The following table gives the Poisson's ratio, formation energy and elastic constant C44 of 15 crystals of three elements. The values are results of PET-MAD-S 1.6 calculations carried out in UPET 0.3.1. The mean atomic mass is listed for reference. It was not computed. It is fixed by the formula.

```
crystal          structure  Poisson's ratio  formation energy (eV/atom)  C44 (GPa)  mean atomic mass (u)
CuAgBr2                R3m             0.45                       -0.45       1.28                 82.81
CuAg2Sn               P3m1             0.40                        0.21      17.13                 99.50
LiScSe2              P-6m2             0.39                       -1.65      21.31                 52.46
Pb4CI4              I4/mmm             0.38                       -0.04       7.14                149.82
Sc2GaN3               P3m1             0.35                       -1.47      74.14                 33.61
CsSnF3    cubic perovskite             0.33                       -2.62      12.64                 61.72
Mg2AlPd              F-43m             0.32                       -0.41      67.98                 45.50
ScAgS2             P-42_1m             0.28                       -1.43      37.73                 54.24
Ga2CS                 R-3m             0.26                        0.19      59.31                 45.88
AlGa4Sb5               R3m             0.26                       -0.24      24.28                 91.47
Y3InP4               Pm-3m             0.26                       -1.38      29.61                 63.18
TiV3Rh12             Im-3m             0.26                       -0.49     172.91                 89.73
V4MoSi3             I4/mcm             0.25                       -0.56      86.05                 48.00
Ta2VN3                 R32             0.24                       -1.37     205.58                 75.81
Si4GeC5                R3m             0.17                       -0.20     150.10                 24.50
```

- A rough rule holds in this set. A higher elastic constant C44 tends to come with a lower Poisson's ratio. Treat it as a tendency only.
- Not every pair follows the trend. For Sc2GaN3 the elastic constant C44 is 74.14 GPa and the Poisson's ratio is 0.35. For AlGa4Sb5 they are 24.28 GPa and 0.26. So Sc2GaN3 has the higher elastic constant C44, but its Poisson's ratio is higher.
- A further case is Mg2AlPd versus Y3InP4. Mg2AlPd has the higher elastic constant C44, 67.98 GPa compared with 29.61 GPa. Even so, its Poisson's ratio is higher. It comes to 0.32, while Y3InP4 has 0.26.
- Which crystal has the highest Poisson's ratio? It is CuAgBr2, at 0.45. The lowest belongs to Si4GeC5, at 0.17.
- The mean Poisson's ratio is 0.38 for the 3 crystals that contain silver. It is 0.29 for the others in the table.